This table holds density of states near the Fermi level and work function of 7 films with (11-20) faces that contain nitrogen, all worked out by calculation in SIESTA 5.4.2 with WC. The structures had been relaxed beforehand with PBEsol.

```
crystal           crystal structure    film  DOS within 0.2 eV of the Fermi level (states/eV per atom)  work function (eV)
Zr2Ti2CN3(11-20)                R3m   4.7 Å                                                      0.390                2.97
Ti2CN(11-20)                   R-3m   9.0 Å                                                      0.435                3.37
ZrN(11-20)                NiAs type  11.1 Å                                                      0.557                3.11
NbVN2(11-20)                   P3m1   7.7 Å                                                      0.583                3.71
VN(11-20)                   WC type   8.1 Å                                                      0.613                3.85
TaN(11-20)                  WC type   4.4 Å                                                      0.975                3.80
Ru2N(11-20)                    R-3m   4.1 Å                                                      1.075                5.03
```

The tendency is for the density of states near the Fermi level to be higher in crystals whose work function is larger. One exception: Ti2CN(11-20) has a larger work function than ZrN(11-20), 3.37 eV against 3.11 eV, but a lower density of states near the Fermi level, 0.435 states/eV per atom against 0.557 states/eV per atom.